Calculations with r2SCAN in VASP give the net spin moment per atom and band gap on the k-point mesh of the 12 crystals that contain strontium listed in the table below. The structures used here are not relaxed with the present method but had been relaxed earlier with PBE+U. Zero stands for any gap under 0.1 eV.

| crystal | structure | net moment per atom (μB) | gap on the k-point mesh (eV) |
|---|---|---|---|
| Sr5Mn2BiO10 | I4/mmm | 0.389 | 0.0 |
| Sr4V2NiO10 | I4/mmm | 0.109 | 0.0 |
| Ba2SrMn3O7 | Pmmm | 0.978 | 0.0 |
| Ba2SrVO5 | I4/mcm | 0.000 | 0.3 |
| Sr5V4NiO14 | P1 | 0.250 | 0.5 |
| SrCrGe3O9 | Cc | 0.143 | 0.5 |
| SrVFeO4 | Cm | 0.000 | 0.6 |
| SrMnFeF7 | C2 | 0.000 | 0.9 |
| Sr2Ni2GeO7 | P2_1 | 0.000 | 1.2 |
| Ba2SrCo3O6 | P6_322 | 0.000 | 1.4 |
| Sr2FeO3F | P4/nmm | 0.000 | 2.0 |
| SrAlFeO4 | C2 | 0.000 | 2.5 |

A larger net spin moment per atom mostly goes together with a smaller band gap on the k-point mesh in this table, although some crystals depart from this. The tendency does not hold for Sr5V4NiO14 and Sr4V2NiO10. Here the crystal with the larger net spin moment per atom, Sr5V4NiO14 (0.250 μB against 0.109 μB), has the larger band gap on the k-point mesh: 0.5 eV against 0.0 eV. It is useful to split the table. The 4 crystals that contain iron average 1.5 eV in band gap on the k-point mesh, while the others average 0.5 eV.